## Change in volume per atom, substitution energy and distance to the site's neighbours of zirconium-doped crystals that contain carbon

The table below covers 9 zirconium-doped crystals that contain carbon and gives the change in volume per atom, substitution energy and distance to the site's neighbours of each. PET-OMat-S calculations in UPET 0.3.1 supply every value.

| crystal | crystal structure | defect | change in volume (%) | substitution energy (eV) | mean distance to neighbours (Å) |
|---|---|---|---|---|---|
| Ti2CN | R-3m | Zr-doped, cell of 28 atoms | 2.2 | 0.39 | 2.221 |
| HfTaC2 | R-3m | Zr-doped, cell of 28 atoms | 1.1 | -0.47 | 2.304 |
| Nb2C | CdI2 type | Zr-doped, cell of 27 atoms | 0.9 | -0.07 | 2.263 |
| HfTi2CN2 | P3m1 | Zr-doped, cell of 24 atoms | 0.3 | 0.22 | 2.267 |
| Ti3Ta3Al2C4 | P-3m1 | Zr-doped, cell of 48 atoms | 0.7 | -0.03 | 2.293 |
| Ti3GeC2 | P6_3/mmc | Zr-doped, cell of 48 atoms | 1.2 | 0.43 | 2.273 |
| TaNbC2 | P4/mmm | Zr-doped, cell of 32 atoms | 0.9 | -0.75 | 2.292 |
| HfNbC2 | Pmmm | Zr-doped, +0.8% biaxial strain in the (100) plane, cell of 32 atoms | 0.1 | 0.18 | 2.305 |
| Hf3TiC4 | Cmmm | Zr-doped, cell of 32 atoms | 1.5 | -0.27 | 2.319 |

The table's largest change in volume per atom belongs to Zr-doped Ti2CN (2.2 %), its smallest to Zr-doped HfNbC2 (0.1 %). The change in volume per atom varies without any clear dependence on the distance to the site's neighbours. Nearly equal distances to the site's neighbours (2.304 Å for Zr-doped HfTaC2, 2.305 Å for Zr-doped HfNbC2) go with clearly different changes in volume per atom (1.1 % and 0.1 %).

The defects are neutral, and their energies refer to atoms exchanged with the pure elements.